## Mean nearest-neighbour distance, degree of spin polarisation near the Fermi level and net spin moment per atom for a set of crystals that contain titanium

The table below lists the mean nearest-neighbour distance, degree of spin polarisation near the Fermi level and net spin moment per atom of 9 crystals that contain titanium, as calculated with PBE in GPAW.

| crystal | mean nearest-neighbour distance (Å) | degree of spin polarisation (%) | net moment per atom (μB) |
|---|---|---|---|
| TiAlCoPt (Pmmm) | 2.63 | 27 | 0.23 |
| Y2TiGe2 (P4/mbm) | 2.77 | 34 | 0.34 |
| Sr2TiRuO6 (P4/mmm) | 2.12 | 22 | 0.07 |
| TiFe2Mo (P4/mmm) | 2.58 | 46 | 0.48 |
| TiCr3N4 (Pm-3m) | 2.09 | 39 | 0.99 |
| Ti3Mo (Fm-3m) | 2.78 | 12 | 0.53 |
| Sr2TiMoS6 (I4/m) | 2.53 | 29 | 0.10 |
| TiAg3 (Cu3Au type) | 2.94 | 56 | 0.54 |
| TiFeO3 (R-3) | 1.94 | 100 | 0.80 |

The mean nearest-neighbour distance is largest for TiAg3, which reaches 2.94 Å, and smallest for TiFeO3, which has 1.94 Å. No clear tendency links the mean nearest-neighbour distance with the degree of spin polarisation near the Fermi level in this set of crystals.